Results for crystals of space group P6_3/mmc: elastic constant C11 and Grüneisen parameter

For 8 crystals of space group P6_3/mmc, we calculated elastic constant C11 and Grüneisen parameter with PBEsol as implemented in VASP, and the results are collected below.

| crystal | C11 (GPa) | Grüneisen parameter at 300 K |
|---|---|---|
| ScAuO2 | 209.68 | 0.80 |
| InAuO2 | 172.59 | 1.02 |
| KLiTe | 48.67 | 1.02 |
| BaNa2 | 17.56 | 1.06 |
| Li3As | 92.51 | 1.06 |
| YN | 182.71 | 1.27 |
| HfBeSi | 325.46 | 1.37 |
| SrAuSb | 138.35 | 1.43 |

The largest Grüneisen parameter in the table belongs to SrAuSb (1.43), the smallest to ScAuO2 (0.80). The Grüneisen parameter and the elastic constant C11 appear to vary independently across this table.